### Density, band gap and mean nearest-neighbour distance for a set of crystals that contain oxygen

Collected here are the density, band gap and mean nearest-neighbour distance of 10 crystals that contain oxygen, as obtained from revPBE calculations in the unnamed code.

| crystal | structure | density (g/cm³) | band gap (eV) | mean nearest-neighbour distance (Å) |
|---|---|---|---|---|
| SrHfO3 | I4/mcm | 7.31 | 4.1 | 2.21 |
| CaBe3O4 | P-62c | 2.67 | 4.0 | 1.70 |
| SrZrO3 | I4/mcm | 5.22 | 3.6 | 2.22 |
| TaNbO5 | P2/m | 4.57 | 2.5 | 1.87 |
| AlSbO3 | cubic perovskite | 6.05 | 1.2 | 2.05 |
| Ba4Zr2SnPbO12 | I4/mmm | 6.68 | 0.8 | 2.29 |
| KLaRuO4 | I4mm | 5.78 | 0.0 | 2.13 |
| LaTiO3 | cubic perovskite | 6.19 | 0.0 | 2.15 |
| Ba2PbBiO6 | C2/m | 7.64 | 0.0 | 2.32 |
| MgIn2SnO6 | P-6m2 | 5.81 | 0.0 | 2.07 |

A tendency can be seen for the mean nearest-neighbour distance to be larger in crystals whose density is higher. Compared with SrZrO3, AlSbO3 has the higher density (6.05 g/cm³ against 5.22 g/cm³). Even so, its mean nearest-neighbour distance is smaller: 2.05 Å against 2.22 Å. With 7.64 g/cm³, Ba2PbBiO6 shows the highest density of the set, whereas CaBe3O4, at 2.67 g/cm³, shows the lowest density.